A table of elastic constant C33 and density for crystals that contain beryllium

Let me start with what is in the table: 15 crystals that contain beryllium and their elastic constant C33 and density, each value from a UPET 0.3.1 calculation with PET-OMat-S.

| crystal | structure | C33 (GPa) | density (g/cm³) |
|---|---|---|---|
| K4BeAsP | R3m | 41 | 1.897 |
| Li2BeSnS4 | I-4 | 59 | 2.795 |
| BeCd2Te3 | P3m1 | 81 | 5.399 |
| Be4CdTe5 | I-4m2 | 84 | 5.199 |
| Mg2Be2TeSe3 | R3m | 115 | 3.805 |
| BeSnSe2 | R-3m | 128 | 5.721 |
| BeSiAs2 | I-42d | 132 | 4.006 |
| BeCd3O4 | I-42m | 133 | 6.210 |
| BeCdSeS | R3m | 145 | 4.487 |
| Zn2Be2SeS3 | P3m1 | 162 | 3.711 |
| Zn4Be4SeS7 | P3m1 | 172 | 3.519 |
| ZnBe3SeS3 | R3m | 181 | 3.348 |
| CaBe2CS | P3m1 | 194 | 2.625 |
| Be3CoO4 | I-42m | 249 | 3.819 |
| Be2AlGaIr4 | R-3m | 364 | 14.569 |

As for density and elastic constant C33, I can't see a clear link between them in these numbers. Nothing in the table has a density above that of Be2AlGaIr4, 14.569 g/cm³, or below that of K4BeAsP, 1.897 g/cm³.

Some of these crystals exist only on paper, and calculations of this kind cannot tell whether all of them can be made.